# Calculated distance to the site's neighbours and density of states near the Fermi level of point defects in crystals that contain palladium

Listed below are 9 point defects in crystals that contain palladium with their distance to the site's neighbours and density of states near the Fermi level. The values were calculated in the unnamed code at the HSE06 level.

```
crystal	crystal structure	defect	mean distance to neighbours (Å)	DOS within 0.4 eV of the Fermi level (states/eV per atom)
AlPd	CsCl type	Ni-doped, cell of 32 atoms	2.56	0.28
NiPdGe	P4/nmm	12.5% Fe	2.59	0.21
PdTe2	CdI2 type	Cu-doped, cell of 27 atoms	2.72	0.38
Pd	fcc	Zr-doped, cell of 27 atoms	2.76	1.14
ScPd6Sb	P4/mmm	Ga-doped, cell of 32 atoms	2.79	0.26
MgPd2Pt5	I4/mmm	In-doped, cell of 32 atoms	2.81	0.60
In3Pd2	P-3m1	11.1% Pb	2.82	0.24
Cu2AuPd6Sn3	Pmmm	25% Ga	2.83	0.33
Pd9Sn2Bi	P4/mmm	Pb-doped, cell of 24 atoms	2.86	0.27
```

In this set of crystals, the density of states near the Fermi level gave no clear indication of the distance to the site's neighbours. The highest density of states near the Fermi level in the table, 1.14 states/eV per atom, was found for Zr-doped Pd. The lowest, 0.21 states/eV per atom, was found for NiPdGe with 12.5% Fe.